**Outward shift of the neighbours and maximum shift of a host atom across a set of point defects in crystals that contain silicon**

The 11 point defects in crystals that contain silicon in the following table are characterised by their outward shift of the neighbours and maximum shift of a host atom, each value being the result of a calculation with PBE in VASP.

| crystal | crystal structure | defect | mean outward shift of neighbours (Å) | max. shift of a host atom (Å) |
|---|---|---|---|---|
| Si2GeSn | Pmm2 | Ge-on-Sn antisite, −2.4% biaxial strain in the (001) plane, cell of 32 atoms | -0.13 | 0.14 |
| TiTaSi2 | R-3m | Ta-on-Ti antisite, cell of 28 atoms | 0.03 | 0.03 |
| Si2GeSn3N8 | Pm | N vacancy (site 4 of 8), cell of 27 atoms | 0.94 | 0.95 |
| SiC | P6_3mc | C-on-Si antisite (site 2 of 2), cell of 32 atoms | -0.18 | 0.21 |
| SiGeSnN4 | Pm | Ge-on-Si antisite (site 1 of 2), cell of 28 atoms | 0.08 | 0.10 |
| Si4Ge3Sn | R3m | Si-on-Ge antisite (site 2 of 3), cell of 32 atoms | -0.04 | 0.05 |
| HfTiSi4 | P2/c | Ti-on-Hf antisite, cell of 24 atoms | -0.03 | 0.06 |
| OsSi | P2_13 | Si-on-Os antisite, cell of 32 atoms | -0.06 | 0.21 |
| SiGe3O8 | Immm | O vacancy (site 2 of 3), cell of 35 atoms | -0.17 | 0.68 |
| Si3Ge3N8 | C2 | N vacancy (site 1 of 4), cell of 27 atoms | -0.09 | 0.23 |
| MgSiO3 | C2/m | Si vacancy, cell of 29 atoms | 0.24 | 0.61 |

The maximum shifts of a host atom range from 0.03 Å for the Ta-on-Ti antisite in TiTaSi2 up to 0.95 Å for the N vacancy in Si2GeSn3N8. As far as this set of crystals is concerned, the maximum shift of a host atom gives no clear indication of the outward shift of the neighbours.